Band gaps of crystals that contain hydrogen

Calculations with PBEsol+SOC in VASP provide the band gaps of the 7 crystals that contain hydrogen shown in the table below. Relaxation of the crystal structures was carried out in advance with PBEsol. The mean atomic mass given in the table is not a result of the calculations but follows directly from the formula.

| crystal | band gap (eV) | mean atomic mass (u) |
|---|---|---|
| BaScGeH (P-6m2) | 0.00 | 64 |
| AlH3 (R-3c) | 2.38 | 8 |
| TlH3 (ReO3 type) | 0.00 | 52 |
| BaGaGeH (P3m1) | 0.16 | 70 |
| BH3 (ReO3 type) | 0.00 | 3 |
| BiH3 (ReO3 type) | 0.35 | 53 |
| BaAlGeH (P3m1) | 0.62 | 59 |

Comparing the mean atomic mass with the band gap across the table reveals no consistent pattern.